For 7 crystals that contain bismuth, we calculated the minimum direct gaps with rVV10 in Quantum ESPRESSO 7.5, and the results are listed in the table. The structures used here had already been relaxed with another method, PBE+D3(BJ). Unlike the other columns, the mean atomic mass needs no calculation, since the formula alone fixes it.

```
crystal            minimum direct gap (eV)  mean atomic mass (u)
Bi2TeSe2 (R-3m)                        0.5                140.70
BiSbTeSe2 (R-3m)                       0.3                123.26
ScBiTe2S (R3m)                         0.6                108.24
BiSbS3 (C2/m)                          0.6                 85.38
Bi2Te3 (R-3m)                          0.2                160.15
ScBiTeSe2 (R3m)                        0.7                107.90
BiSb3Te3Se3 (R3m)                      0.2                119.40
```

A larger minimum direct gap usually goes with a lower mean atomic mass in this table. This is a tendency, and it has exceptions. Bi2TeSe2 and BiSb3Te3Se3 run against this: Bi2TeSe2 has the larger minimum direct gap (0.5 eV against 0.2 eV), yet its mean atomic mass is higher (140.70 u against 119.40 u).